### Electron affinity and minimum direct gap of selected films with (11-20) faces

Using PBE within Quantum ESPRESSO, we calculated the electron affinity and minimum direct gap of 13 films with (11-20) faces. The results are collected in the table.

\begin{tabular}{lrrrr}
\hline
crystal & crystal structure & film & electron affinity (eV) & minimum direct gap (eV) \\
\hline
ZnSiAsP(11-20) & R3m & 7.8 Å & 4.8 & 0.25 \\
MgHg4S5(11-20) & R3m & 8.4 Å & 4.7 & 1.01 \\
HgZnTe2(11-20) & R3m & 6.8 Å & 4.1 & 1.02 \\
Cd4HgS5(11-20) & R3m & 4.2 Å & 4.1 & 1.83 \\
TaSiC2(11-20) & P6\_3mc & 6.4 Å & 4.1 & 0.17 \\
Ga2SbP(11-20) & R3m & 8.3 Å & 3.9 & 1.08 \\
Pb2TeSe(11-20) & R-3m & 9.0 Å & 3.7 & 1.07 \\
NaSbSeS(11-20) & R3m & 10.2 Å & 3.6 & 1.08 \\
MgZn4S5(11-20) & R3m & 5.8 Å & 3.4 & 2.72 \\
Mg2SeS(11-20) & R3m & 10.3 Å & 3.3 & 2.80 \\
SrCd2Sb2(11-20) & P-3m1 & 4.8 Å & 3.2 & 1.29 \\
MgBeO2(11-20) & P3m1 & 9.1 Å & 1.9 & 3.52 \\
KCaCO3F(11-20) & P-6m2 & 5.2 Å & 1.7 & 3.86 \\
\hline
\end{tabular}

The largest electron affinity in the table, 4.8 eV, belongs to ZnSiAsP(11-20), and the smallest, 1.7 eV, to KCaCO3F(11-20). Crystals with a larger electron affinity tend to have a smaller minimum direct gap.

A counterexample is given by Cd4HgS5(11-20) and Pb2TeSe(11-20). With an electron affinity of 4.1 eV, Cd4HgS5(11-20) exceeds Pb2TeSe(11-20) (3.7 eV) in this respect, but its minimum direct gap, 1.83 eV, is larger than the 1.07 eV found for Pb2TeSe(11-20). Likewise, MgHg4S5(11-20) does not follow the trend when compared with TaSiC2(11-20): its electron affinity is larger (4.7 eV against 4.1 eV), whereas its minimum direct gap, at 1.01 eV, is larger than the 0.17 eV of TaSiC2(11-20). Crystals that contain mercury, 3 in number, show a mean electron affinity of 4.3 eV, whereas the others show a mean of 3.4 eV.